Point defects in crystals that contain gallium: computed change in volume per atom and distance to the site's neighbours

Below you find the change in volume per atom and distance to the site's neighbours for 18 point defects in crystals that contain gallium. The numbers are calculated values. We used r2SCAN+D3(BJ) in the unnamed plane-wave code.

| crystal | crystal structure | defect | change in volume (%) | mean distance to neighbours (Å) |
|---|---|---|---|---|
| ScGaCu2O4 | P-3m1 | Hg-doped, cell of 32 atoms | 4.5 | 2.2728 |
| Nb2GaC | P6_3/mmc | Cd-doped, cell of 32 atoms | 1.2 | 3.0073 |
| GaBiTeO6 | P312 | Al-doped, cell of 54 atoms | -0.5 | 1.9114 |
| TaGaO4 | P2/c | 6.25% S | 4.6 | 2.2992 |
| Ga3InTe2Se2 | P3m1 | Cd-doped, cell of 32 atoms | -1.3 | 2.6238 |
| Ba2MgGa7 | P-4m2 | Ag-doped, cell of 40 atoms | -0.4 | 2.6491 |
| GaInCuAgSe4 | I-4 | Tl-doped, cell of 32 atoms | 0.6 | 2.6883 |
| Al3Ga5Se8 | P3m1 | Cd-doped, cell of 64 atoms | 0.3 | 2.5994 |
| GaIn3TeSe3 | P3m1 | S-doped, cell of 32 atoms | -1.6 | 2.5183 |
| GaP | zinc blende | Pt-doped, cell of 54 atoms | -0.2 | 2.3152 |
| Ga2In2TeSe3 | R3m | As-doped, cell of 32 atoms | -1.2 | 2.4447 |
| Mg2Ga3Ru | R-3m | Zn-doped, cell of 24 atoms | -0.4 | 2.7859 |
| GaInAs2 | P3m1 | Cd-doped, cell of 32 atoms | -0.4 | 2.5773 |
| GaAlP2 | P-4m2 | Ge-doped, cell of 32 atoms | -0.2 | 2.3654 |
| GaIn2Se3 | P1 | Sn-doped, cell of 36 atoms | 1.3 | 2.7301 |
| Ga2In3As5 | R3m | Ge-doped, cell of 30 atoms | -0.4 | 2.4832 |
| GaSb | zinc blende | Rh-doped, cell of 32 atoms | -0.6 | 2.5534 |
| ZnGa2S4 | P-42m | Cd-doped, cell of 28 atoms | 2.2 | 2.4931 |

The distance to the site's neighbours and the change in volume per atom do not follow each other in any clear way in this set.